Calculated lattice parameter a, lattice parameter b and Young's modulus of crystals of space group P1 that contain nitrogen

I ran PET-OMAD-S calculations in UPET for 7 crystals of space group P1 that contain nitrogen. The table gives the resulting lattice parameter a, lattice parameter b and Young's modulus for each of them.

```
crystal        a (Å)  b (Å)  Young's modulus (GPa)
YAlGaN3       5.8054   5.84                 178.05
Mg4ZrSi2SnN8  5.0452   5.70                 180.67
Mg4SiGe2SnN8  5.1948   5.56                 203.77
Zn4Si2GeSnN8  5.1767   5.43                 233.81
MgZn3Si4N8    5.0186   5.25                 281.40
TiTaNbCN2     5.0931   5.22                 340.03
B3P2C6N       3.8848   4.79                 634.30
```

Sorted by Young's modulus, the crystals stand in exactly the reverse order of the one by lattice parameter b, without exception. Among the 4 crystals that contain silicon, the Young's modulus averages 224.91 GPa. The remaining crystals average 384.13 GPa. The highest Young's modulus in the table belongs to B3P2C6N (634.30 GPa), the lowest to YAlGaN3 (178.05 GPa). Calculations of this kind do not tell us whether all of these crystals can be made, and some of them exist only on paper.